Computed values for crystals of three elements: band gap and effective electron mass

For 9 crystals of three elements, we collect here the band gap and effective electron mass as calculated with PBE+D3(BJ) using CP2K 2026.2. All calculations start from structures that had already been relaxed with PBE.

| crystal | structure | band gap (eV) | electron mass (mₑ) |
|---|---|---|---|
| Al4Ga3As7 | R3m | 0.75 | 0.1 |
| RbBiS2 | R-3m | 1.32 | 0.2 |
| CsK3Cl4 | R-3m | 4.87 | 0.4 |
| Al6GaAs7 | R3m | 1.21 | 0.1 |
| Na7AgO4 | R-3m | 0.93 | 0.4 |
| Rb3GaP2 | C2/c | 1.05 | 0.3 |
| Al3InO6 | R3 | 3.47 | 0.3 |
| Te3SeO12 | P-1 | 0.80 | 0.7 |
| AlCuS2 | I-42d | 1.50 | 0.2 |

The band gap does not follow the effective electron mass in any clear way across this set. Of all entries, CsK3Cl4 shows the largest band gap, 4.87 eV, and Al4Ga3As7 the smallest, 0.75 eV.